The table below lists the effective hole mass and band gap of 12 crystals that contain oxygen. All values were calculated with PBEsol in VASP 6.6.1.

\begin{tabular}{lrrr}
\hline
crystal & structure & hole mass (mₑ) & band gap (eV) \\
\hline
RbClO3 & R3m & 3.114 & 5.13 \\
ScTlMo2O8 & P-3m1 & 1.191 & 3.45 \\
Y5ScTa2O14 & C2/m & 2.454 & 3.40 \\
ZnSiH2O4 & Pm & 1.311 & 3.26 \\
Ca2TaBiO6 & Amm2 & 1.569 & 3.18 \\
BaZrSnPbO6 & Pmm2 & 0.701 & 3.08 \\
SrCa2Zr2Nb2O12 & R-3m & 1.351 & 2.24 \\
NaInRe2O8 & I-4 & 1.728 & 1.65 \\
Ti2GeSnO6 & P4/mmm & 0.364 & 1.31 \\
KYPdO3 & Imm2 & 1.953 & 0.78 \\
Hf2WMoO10 & Cm & 2.019 & 0.39 \\
MgMnO3 & I4/mcm & 2.316 & 0.38 \\
\hline
\end{tabular}

Of all crystals in the table, RbClO3 has the largest band gap, at 5.13 eV. The smallest band gap belongs to MgMnO3, at 0.38 eV. The band gap and the effective hole mass show no clear relation in this table. The band gap hardly separates ScTlMo2O8 (3.45 eV) from Y5ScTa2O14 (3.40 eV). The effective hole mass does, with 1.191 mₑ against 2.454 mₑ.

Whether each of these crystals can actually be made is not settled by such calculations. Some are known only on paper.